### Point defects in crystals that contain oxygen: maximum atomic spin moment, distance to the site's neighbours, gap between filled and empty levels and change in volume per atom

For 12 point defects in crystals that contain oxygen, the maximum atomic spin moment, distance to the site's neighbours, gap between filled and empty levels and change in volume per atom given below were obtained from PBEsol calculations carried out in the unnamed plane-wave code.

```
crystal    crystal structure                      defect  max. spin moment of an atom (μB)  mean distance to neighbours (Å)  gap between filled and empty levels (eV)  change in volume (%)
KTaO3       cubic perovskite                     8.33% N                               0.5                            2.018                                     0.000                 1.128
LaGaO3                  R-3c  Hg-doped, cell of 30 atoms                               0.2                            2.190                                     0.000                 4.670
Mg2SiO4                P-3m1  Ga-doped, cell of 42 atoms                               0.1                            1.855                                     0.000                 1.155
AlAgO2                Pna2_1  Zn-doped, cell of 32 atoms                               0.1                            1.942                                     0.000                 0.795
In2O3                   R-3c                      25% Li                               0.4                            2.182                                     0.000                -3.439
ScInSi2O7                 C2  Sb-doped, cell of 33 atoms                               0.2                            2.016                                     0.029                 3.510
GeO2                    Pbcn   B-doped, cell of 24 atoms                               0.3                            1.871                                     0.070                -0.861
Hf2SiGeO8              I-4m2                     12.5% N                               0.5                            1.729                                     0.089                 1.791
Ga2O3                   R-3c                     16.7% N                               0.6                            2.035                                     0.193                 1.942
TiSiO4                  P2_1                     4.17% N                               0.5                            1.787                                     0.338                 0.595
Ta2O5                   Pmmn                       5% As                               0.4                            2.401                                     0.392                 4.357
SnO2                    Pa-3  Mn-doped, cell of 48 atoms                               2.6                            1.942                                     0.937                -1.593
```

Maximum atomic spin moment and gap between filled and empty levels are positively correlated in this set: crystals whose maximum atomic spin moment is larger mostly have a larger gap between filled and empty levels. The trend does not hold for KTaO3 with 8.33% N and B-doped GeO2. Although the maximum atomic spin moment of KTaO3 with 8.33% N, 0.5 μB, is larger than that of B-doped GeO2, 0.3 μB, the gap between filled and empty levels of KTaO3 with 8.33% N (0.000 eV) is smaller than that of B-doped GeO2 (0.070 eV).